The 6 crystals of two elements in the table are listed with their effective hole mass and minimum direct gap. These were obtained from calculations with PBE in CP2K. The geometries come from an earlier relaxation with PBEsol. Unlike the other columns, the mean atomic mass is fixed by the chemical formula.

| crystal | structure | hole mass (mₑ) | minimum direct gap (eV) | mean atomic mass (u) |
|---|---|---|---|---|
| Si3Ge | Pmm2 | 0.189 | 0.63 | 39.22 |
| SiSe2 | P6_222 | 0.825 | 0.87 | 62.01 |
| Si13Ge | Cm | 0.216 | 0.97 | 31.27 |
| GaP | wurtzite | 0.257 | 1.36 | 50.35 |
| ZnS | wurtzite | 0.436 | 2.27 | 48.72 |
| Si3N4 | P31c | 1.431 | 4.81 | 20.04 |

The minimum direct gap and the effective hole mass tend to rise together. Compare GaP with SiSe2: the minimum direct gap is 1.36 eV and 0.87 eV, so GaP has the larger minimum direct gap. The effective hole mass of GaP (0.257 mₑ) is nevertheless smaller than that of SiSe2 (0.825 mₑ).